# Density of states near the Fermi level and degree of spin polarisation near the Fermi level, computed for crystals of space group Fm-3m

This table lists density of states near the Fermi level and degree of spin polarisation near the Fermi level for 13 crystals of space group Fm-3m, all calculated with WC in SIESTA 5.4.2. All structures had already been relaxed with PBEsol before these calculations.

```json
[
  {"crystal": "Sr2CrWO6", "DOS within 0.2 eV of the Fermi level (states/eV per atom)": 0.1, "degree of spin polarisation (%)": 100.0},
  {"crystal": "BaLaFe2O6", "DOS within 0.2 eV of the Fermi level (states/eV per atom)": 0.3, "degree of spin polarisation (%)": 41.6},
  {"crystal": "La2AlRuO6", "DOS within 0.2 eV of the Fermi level (states/eV per atom)": 0.4, "degree of spin polarisation (%)": 30.7},
  {"crystal": "TaRuSn2O6", "DOS within 0.2 eV of the Fermi level (states/eV per atom)": 0.4, "degree of spin polarisation (%)": 20.4},
  {"crystal": "K2MoCl6", "DOS within 0.2 eV of the Fermi level (states/eV per atom)": 0.5, "degree of spin polarisation (%)": 100.0},
  {"crystal": "Ba2CaOsO6", "DOS within 0.2 eV of the Fermi level (states/eV per atom)": 0.5, "degree of spin polarisation (%)": 54.8},
  {"crystal": "Rb2OsBr6", "DOS within 0.2 eV of the Fermi level (states/eV per atom)": 0.5, "degree of spin polarisation (%)": 97.0},
  {"crystal": "La2AlFeO6", "DOS within 0.2 eV of the Fermi level (states/eV per atom)": 0.6, "degree of spin polarisation (%)": 14.5},
  {"crystal": "Fe3Si", "DOS within 0.2 eV of the Fermi level (states/eV per atom)": 0.7, "degree of spin polarisation (%)": 12.0},
  {"crystal": "AlFe3", "DOS within 0.2 eV of the Fermi level (states/eV per atom)": 0.8, "degree of spin polarisation (%)": 48.0},
  {"crystal": "FeNi6Pt", "DOS within 0.2 eV of the Fermi level (states/eV per atom)": 1.1, "degree of spin polarisation (%)": 69.4},
  {"crystal": "MnNi6Pt", "DOS within 0.2 eV of the Fermi level (states/eV per atom)": 1.1, "degree of spin polarisation (%)": 47.8},
  {"crystal": "CoNi6Pt", "DOS within 0.2 eV of the Fermi level (states/eV per atom)": 1.5, "degree of spin polarisation (%)": 77.8}
]
```

Averaged over the 3 crystals that contain lanthanum, degree of spin polarisation near the Fermi level comes to 28.9 %. For all the others it's 62.7 %. If you try to line up density of states near the Fermi level against degree of spin polarisation near the Fermi level here, no pattern really shows up.